### Formation energy, density of states near the Fermi level and lattice parameter a in crystals of space group Pmn2_1, computed values

Calculated values only: formation energy, density of states near the Fermi level and lattice parameter a of 10 crystals of space group Pmn2_1, obtained with CP2K at the rev-vdW-DF2 level. No calculation lies behind the mean atomic mass. It is fixed by the composition in the formula.

```
crystal  formation energy (eV/atom)  DOS within 0.2 eV of the Fermi level (states/eV per atom)  mean atomic mass (u)  a (Å)
InPt2Bi                     -0.2012                                                       0.55                 178.5  4.292
InPt2Sb                     -0.3049                                                       0.33                 156.7  4.009
InPt2As                     -0.3139                                                       0.31                 145.0  3.779
Pt2SiSn                     -0.4672                                                       0.31                 134.2  3.618
Ag2SiSn                      0.2521                                                       0.39                  90.6  3.721
Pd2SiSn                     -0.4009                                                       0.27                  89.9  3.522
PdPtSi2                     -0.5619                                                       0.24                  89.4  3.581
HgSnB2C                      0.6827                                                       0.30                  70.6  2.886
HgGeB2C                      0.5554                                                       0.23                  61.4  2.856
HgSiB2C                      0.4651                                                       0.13                  52.5  2.918
```

Crystals with a higher mean atomic mass mostly have a higher density of states near the Fermi level as well, though not in every case. InPt2As and Ag2SiSn go against this: InPt2As has the higher mean atomic mass (145.0 u against 90.6 u), yet its density of states near the Fermi level is lower, 0.31 states/eV per atom against 0.39 states/eV per atom. Averaged over the 3 crystals that contain indium, the density of states near the Fermi level is 0.40 states/eV per atom, against 0.27 states/eV per atom for the rest. Of all entries, InPt2Bi has the highest density of states near the Fermi level (0.55 states/eV per atom) and HgSiB2C the lowest (0.13 states/eV per atom).